Calculated minimum direct gaps of crystals that contain scandium

Below you will find 8 crystals that contain scandium. Their minimum direct gaps were computed with PBE in Quantum ESPRESSO. We did not relax the structures with the same method. They had already been relaxed with PBEsol. The mean atomic mass does not come out of the calculations but follows from the chemical formula.

```
crystal            minimum direct gap (eV)  mean atomic mass (u)
YSc2In3N6 (C2)                       1.735                 50.61
LaScO3 (P6_3/mmc)                    3.424                 46.37
Sc2CuAgCl8 (P-4)                     2.288                 45.41
ScInO3 (P6_3/mmc)                    2.446                 41.55
Sc2InN3 (P-3m1)                      2.113                 41.13
Sc2ZnSnO6 (P-6m2)                    0.614                 37.00
Sc4InN5 (C2/m)                       1.371                 36.47
Sc3AlO6 (Cm)                         3.845                 25.78
```

Sorting by mean atomic mass does not bring any clear order into minimum direct gap for this set. Among these crystals, Sc3AlO6 has the largest minimum direct gap (3.845 eV) and Sc2ZnSnO6 the smallest (0.614 eV).